This table gives ionisation energy, minimum direct gap and electron affinity for 8 films with (110) faces. They were computed in VASP 6.6.1 at the HSE06 level. The crystal structures were relaxed beforehand with PBEsol.

```json
[
  {"crystal": "PdF4(110)", "crystal structure": "I4_1md", "film": "9.3 Å", "ionisation energy (eV)": 10.27, "minimum direct gap (eV)": 1.58, "electron affinity (eV)": 8.764},
  {"crystal": "ScInN2(110)", "crystal structure": "P4/mmm", "film": "9.1 Å", "ionisation energy (eV)": 4.27, "minimum direct gap (eV)": 1.60, "electron affinity (eV)": 3.304},
  {"crystal": "YAl2N3(110)", "crystal structure": "Cmc2_1", "film": "5.0 Å", "ionisation energy (eV)": 4.06, "minimum direct gap (eV)": 2.52, "electron affinity (eV)": 1.546},
  {"crystal": "BeSe(110)", "crystal structure": "zinc blende", "film": "5.4 Å", "ionisation energy (eV)": 6.70, "minimum direct gap (eV)": 3.19, "electron affinity (eV)": 4.047},
  {"crystal": "SiC(110)", "crystal structure": "zinc blende", "film": "6.2 Å, H-capped", "ionisation energy (eV)": 5.82, "minimum direct gap (eV)": 3.44, "electron affinity (eV)": 2.378},
  {"crystal": "RbBr(110)", "crystal structure": "CsCl type", "film": "11.5 Å", "ionisation energy (eV)": 5.97, "minimum direct gap (eV)": 4.73, "electron affinity (eV)": 1.242},
  {"crystal": "PbCl2(110)", "crystal structure": "fluorite", "film": "9.8 Å", "ionisation energy (eV)": 7.44, "minimum direct gap (eV)": 4.84, "electron affinity (eV)": 2.943},
  {"crystal": "CsCl(110)", "crystal structure": "rock salt", "film": "9.8 Å", "ionisation energy (eV)": 6.46, "minimum direct gap (eV)": 5.42, "electron affinity (eV)": 1.042}
]
```

- Crystals with a larger electron affinity mostly have a smaller minimum direct gap.
- PbCl2(110) and YAl2N3(110) go against this tendency. The electron affinity of PbCl2(110) is larger (2.943 eV against 1.546 eV), yet its minimum direct gap is larger: 4.84 eV against 2.52 eV.
- The largest minimum direct gap in the table belongs to CsCl(110), at 5.42 eV, and the smallest to PdF4(110), at 1.58 eV.